### Crystals that contain oxygen: mean nearest-neighbour distance, density, band gap and formation energy

The table lists mean nearest-neighbour distance, density, band gap and formation energy for 10 crystals that contain oxygen, all calculated with PBE+D3(BJ) in Quantum ESPRESSO 7.5.

| crystal | mean nearest-neighbour distance (Å) | density (g/cm³) | band gap (eV) | formation energy (eV/atom) |
|---|---|---|---|---|
| PbO (NiAs type) | 2.601 | 10.580 | 0.0 | -0.9137 |
| Al2CO (F-43m) | 1.900 | 2.960 | 0.0 | -1.0904 |
| GeO2 (I4/m) | 1.896 | 4.958 | 2.8 | -1.6312 |
| Al2O3 (Pbcn) | 1.868 | 4.013 | 5.5 | -2.9760 |
| Li2Ag4O3 (P-3m1) | 2.170 | 7.298 | 0.0 | -0.4783 |
| ZnIn2SiO6 (P-6m2) | 1.907 | 5.923 | 0.0 | -1.7129 |
| ZnO (P4_2/mnm) | 1.951 | 5.361 | 0.8 | -1.3942 |
| SiO2 (P3_221) | 1.621 | 2.643 | 5.9 | -2.7970 |
| LiLaO2 (P4/mmm) | 2.130 | 5.789 | 1.0 | -2.7903 |
| AgAsO2 (P4mm) | 2.092 | 6.804 | 0.0 | -0.3871 |

There is a general tendency for a larger band gap to come with a lower formation energy. Compared with ZnIn2SiO6, ZnO has a larger band gap, 0.8 eV against 0.0 eV, and nevertheless a higher formation energy, -1.3942 eV/atom against -1.7129 eV/atom.